Minimum direct gaps in crystals that contain tantalum, computed values

Here you find calculated minimum direct gaps for 16 crystals that contain tantalum. The method is r2SCAN+rVV10, and the program is VASP 6.6.1. Structure relaxation was a separate step. It used another method, PBE. The mean atomic mass is taken from the formula. It is not a result of the calculations.

| crystal | minimum direct gap (eV) | mean atomic mass (u) |
|---|---|---|
| TaVO5 (P2/m) | 1.24 | 44.56 |
| TaNbO5 (Cmcm) | 1.69 | 50.55 |
| Li2TaVO6 (R-3) | 1.77 | 34.18 |
| TaNbAg2O6 (R3) | 2.37 | 58.56 |
| Li2TaNbO6 (P4/mmm) | 2.45 | 38.37 |
| Li2TaNbO6 (P4/m) | 2.80 | 38.37 |
| LiTaO3 (Pnma) | 2.90 | 47.18 |
| ScTaPb2O6 (Fm-3m) | 3.01 | 73.63 |
| YTi2TaO8 (I-4m2) | 3.11 | 41.13 |
| Na2TaNbO6 (R3) | 3.12 | 41.58 |
| LiTaO3 (P4/mbm) | 3.18 | 47.18 |
| TaNbO5 (Pmn2_1) | 3.28 | 50.55 |
| Li2TaAsO6 (R-3) | 3.51 | 36.57 |
| ScTaO4 (Cmc2_1) | 3.87 | 48.32 |
| LaTaO4 (Cmc2_1) | 4.03 | 63.98 |
| LiTaO3 (R-3) | 4.96 | 47.18 |

Of all crystals in the table, LiTaO3 (R-3) has the largest minimum direct gap (4.96 eV). TaVO5 has the smallest minimum direct gap (1.24 eV). Knowing the mean atomic mass of a crystal in this table does not help you guess its minimum direct gap.